We calculated the density of states near the Fermi level and work function of 8 films with (010) faces with LDA, using SIESTA. The results are given in the table. We took the structures from earlier relaxations with PBEsol.

```
crystal           crystal structure    film  DOS within 0.2 eV of the Fermi level (states/eV per atom)  work function (eV)
TiTaAl3Co(010)                 Amm2   3.8 Å                                                        0.8                3.81
HfTiGe2(010)                   Amm2   3.8 Å                                                        1.2                4.06
TiAl4Ni(010)                   Amm2   7.8 Å                                                        0.6                4.15
W3Si5Ge(010)                   Fmm2  20.5 Å                                                        0.4                4.46
Ta3CN2(010)                    Amm2   9.2 Å                                                        0.5                4.49
WMo(010)                       Cmmm  13.4 Å                                                        0.7                4.65
Ni2Pd3PtSi3(010)               Amm2  15.8 Å                                                        0.3                4.81
PtIrSiGe(010)                P2_1/m   5.4 Å                                                        0.5                4.82
```

The work function tends to be smaller in crystals whose density of states near the Fermi level is higher. WMo(010) and W3Si5Ge(010) go against this tendency. The density of states near the Fermi level of WMo(010) is higher (0.7 states/eV per atom against 0.4 states/eV per atom), yet its work function is larger (4.65 eV against 4.46 eV). The largest work function in the table is that of PtIrSiGe(010), 4.82 eV. The smallest is that of TiTaAl3Co(010), 3.81 eV.